## Maximum atomic spin moment and gap between filled and empty levels of point defects in crystals that contain molybdenum

We calculated the maximum atomic spin moment and gap between filled and empty levels of 10 point defects in crystals that contain molybdenum. The method was r2SCAN+rVV10, and the program was VASP 6.6.1.

```
crystal    crystal structure                                            defect  max. spin moment of an atom (μB)  gap between filled and empty levels (eV)
Mo2TeS3                 P3m1               Mo-on-Te antisite, cell of 24 atoms                              1.85                                       0.0
MoSe2               P6_3/mmc               Mo-on-Se antisite, cell of 24 atoms                              1.98                                       0.1
MoO3                  P2_1/m                         N-doped, cell of 32 atoms                              0.56                                       1.5
Mo2Te2SeS               P3m1                        Fe-doped, cell of 24 atoms                              2.56                                       0.0
MoS2                P6_3/mmc                      Mo vacancy, cell of 23 atoms                              0.28                                       0.0
Mo2TeSe2S               P3m1                                            25% Cl                              0.86                                       0.0
WMo3Te5S3                 Cm                         F-doped, cell of 24 atoms                              0.84                                       0.2
W3MoS8                  Pmm2  Mo-on-S antisite (site 2 of 4), cell of 24 atoms                              1.94                                       0.2
WMoSe4                 P-6m2                        Fe-doped, cell of 24 atoms                              2.51                                       0.0
MoTe2               P6_3/mmc                        La-doped, cell of 24 atoms                              0.61                                       0.0
```

For these crystals, the maximum atomic spin moment and the gap between filled and empty levels do not seem to be related. Fe-doped Mo2Te2SeS has the largest maximum atomic spin moment in the table, 2.56 μB. The Mo vacancy in MoS2 has the smallest, 0.28 μB. Of the crystals here, 4 contain selenium. For them the mean maximum atomic spin moment is 1.98 μB, against 1.01 μB for the others.